Crystals that contain oxygen: band gaps

Below are band gaps of 13 crystals that contain oxygen. The values come from r2SCAN calculations run in GPAW. Geometry came from a prior PBEsol relaxation. The mean atomic mass column comes from the chemical formula, not from the calculations.

```
crystal	structure	mean atomic mass (u)	band gap (eV)
Al2MoO6	P-31m	27	1.931
Mg2SiSnO6	R3	29	3.993
ScAlCu2O4	P-3m1	33	2.240
Zr3Nb2O10	C2/m	41	0.000
In2Ge2O7	C2/m	44	2.693
CuRh2O4	spinel	48	0.000
HfTiO4	P2_1/m	48	4.040
SrSnO3	cubic perovskite	51	2.197
CdHBrO	P6_3mc	52	2.246
NaAgRe2O8	I-4	53	2.479
TaInO4	P-4m2	60	3.152
BaSrSn2O4	P2_1	66	1.952
IrO2	rutile	75	0.000
```

Al2MoO6 (1.931 eV) and BaSrSn2O4 (1.952 eV) are close in band gap, yet their mean atomic mass is 27 u and 66 u. Within these crystals, band gap says little about mean atomic mass.